### Crystals of space group Pnma: volume per atom, formation energy and maximum atomic spin moment

Calculations with PBE+U in VASP 6.6.1 gave the volume per atom, formation energy and maximum atomic spin moment of 10 crystals of space group Pnma. The table shows the results.

| crystal | volume per atom (Å³) | formation energy (eV/atom) | max. spin moment of an atom (μB) |
|---|---|---|---|
| GdAlRh | 19.73 | -0.848 | 6.9 |
| GdIrSn | 21.97 | -0.779 | 6.9 |
| NaGdGeO4 | 14.75 | -2.834 | 6.8 |
| EuMoBC | 15.57 | 0.097 | 6.6 |
| BeFe2O4 | 9.69 | -2.098 | 4.3 |
| MnIO4 | 13.88 | -1.268 | 3.9 |
| MgFeSiO4 | 11.07 | -2.770 | 3.8 |
| FeCuAsO4 | 12.48 | -1.390 | 3.8 |
| CaV2O4 | 11.11 | -2.810 | 1.9 |
| ScNiO3 | 11.42 | -2.237 | 1.8 |

The maximum atomic spin moment of GdAlRh (6.9 μB) is close to that of NaGdGeO4 (6.8 μB). The volume per atom is not. It is 19.73 Å³ for GdAlRh and 14.75 Å³ for NaGdGeO4. In most cases, a larger maximum atomic spin moment comes with a larger volume per atom. BeFe2O4 and ScNiO3 go against this trend. BeFe2O4 has the larger maximum atomic spin moment of the two, 4.3 μB against 1.8 μB. Yet its volume per atom is smaller: 9.69 Å³ against 11.42 Å³. We can split the table in two. The 3 crystals that contain gadolinium average 6.9 μB in maximum atomic spin moment. The others average 3.7 μB. Some of these crystals exist only on paper. Calculations of this kind do not show which of them can be made.